The following table holds 7 crystals with the zinc-blende structure. For each of them the lattice parameter a and degree of spin polarisation near the Fermi level were calculated with PBEsol, and the program used was VASP 6.6.1.

| crystal | a (Å) | degree of spin polarisation (%) |
|---|---|---|
| VN | 4.3860 | 14 |
| FeO | 4.5413 | 92 |
| MoP | 5.3610 | 17 |
| CrGe | 5.4944 | 11 |
| MnAs | 5.5078 | 5 |
| CrSe | 5.7188 | 99 |
| GdS | 6.1488 | 74 |

In this table, the lattice parameter a and the degree of spin polarisation near the Fermi level show no clear relation to each other. Of all the crystals in the table, CrSe has the highest degree of spin polarisation near the Fermi level, 99 %, and MnAs the lowest, 5 %.